**Debye temperature, Young's modulus and formation energy computed for crystals of space group Cm that contain arsenic**

The table below lists the Debye temperature, Young's modulus and formation energy of 10 crystals of space group Cm that contain arsenic, calculated with PET-OMAD-S in UPET.

| crystal | elastic Debye temperature (K) | Young's modulus (GPa) | formation energy (eV/atom) |
|---|---|---|---|
| GaIn3AsN3 | 316 | 102 | 0.051 |
| AlGa4Sb4As | 259 | 74 | −0.148 |
| Al5Sb4As | 293 | 76 | −0.169 |
| AlIn3SbAsP2 | 257 | 68 | −0.185 |
| Ta5Sb3As | 282 | 168 | −0.289 |
| AlGa2InAs4 | 290 | 82 | −0.299 |
| Al4GaIn3As2P6 | 347 | 89 | −0.369 |
| Al5GaInAs6P | 339 | 89 | −0.390 |
| NbWAsP3 | 468 | 247 | −0.556 |
| Nb3AsP2 | 461 | 225 | −0.980 |

Of all entries, NbWAsP3 has the highest Young's modulus (247 GPa) and AlIn3SbAsP2 the lowest (68 GPa). Crystals with a higher Young's modulus tend to have a higher Debye temperature as well.

Compare Ta5Sb3As and Al4GaIn3As2P6: the Young's modulus is 168 GPa for Ta5Sb3As and 89 GPa for Al4GaIn3As2P6, so Ta5Sb3As has the higher Young's modulus. Its Debye temperature, however, is lower: 282 K against 347 K. The mean Young's modulus is 80 GPa over the 6 crystals that contain aluminium and 186 GPa over the rest.